Table of minimum optical phonon frequency, lattice parameter a and formation energy for crystals of space group Fm-3m that contain oxygen

Below are 6 crystals of space group Fm-3m that contain oxygen. For each, the table gives minimum optical phonon frequency, lattice parameter a and formation energy as calculated with r2SCAN in VASP.

| crystal | min. optical phonon at Γ (cm⁻¹) | a (Å) | formation energy (eV/atom) |
|---|---|---|---|
| Sr6GeO8 | 74.17 | 10.04 | -2.7636 |
| Sr2ZrPbO6 | -186.54 | 8.38 | -2.7358 |
| Ba2BiAsO6 | 60.15 | 8.34 | -2.1741 |
| Sr2CaMoO6 | -183.47 | 8.26 | -2.9091 |
| Ba2TaFeO6 | 125.98 | 8.12 | -2.9519 |
| Ba2TaGaO6 | 131.55 | 8.07 | -3.0501 |

The formation energy follows the lattice parameter a in most cases. A larger lattice parameter a tends to mean a higher formation energy. An example that breaks the trend is Sr6GeO8, whose lattice parameter a of 10.04 Å is larger than the 8.34 Å of Ba2BiAsO6, but whose formation energy of -2.7636 eV/atom is lower than the -2.1741 eV/atom of Ba2BiAsO6.

The highest formation energy is that of Ba2BiAsO6, at -2.1741 eV/atom. The lowest formation energy is that of Ba2TaGaO6, at -3.0501 eV/atom. For Sr2ZrPbO6 and Ba2BiAsO6, the lattice parameter a is close (8.38 Å, 8.34 Å). The formation energy is -2.7358 eV/atom for Sr2ZrPbO6 and -2.1741 eV/atom for Ba2BiAsO6. A negative value in this table stands for an imaginary phonon frequency. It means the structure is not stable in this form. The calculations say nothing about whether all these crystals can be made. Several are hypothetical.